**Density and lattice parameter a across crystals of space group Pm-3m that contain boron**

The table lists the density and lattice parameter a of 8 crystals of space group Pm-3m that contain boron, calculated with optB88-vdW in CP2K 2026.2. The mean atomic mass is not a result of the calculations but follows from the formula.

```
crystal,mean atomic mass (u),density (g/cm³),a (Å)
YB6,22,3.727,4.0917
Sc3InB,52,4.247,4.6703
BaB6,29,4.280,4.2808
Sc3PbB,71,5.738,4.6741
Sc3TlB,70,5.695,4.6735
LaB6,29,4.698,4.1605
SrB6,22,3.457,4.1841
Sc3SnB,53,4.369,4.6490
```

Crystals with a larger lattice parameter a mostly have a higher mean atomic mass as well. Compare Sc3InB with Sc3SnB: Sc3InB has the larger lattice parameter a (4.6703 Å versus 4.6490 Å) but the lower mean atomic mass (52 u versus 53 u).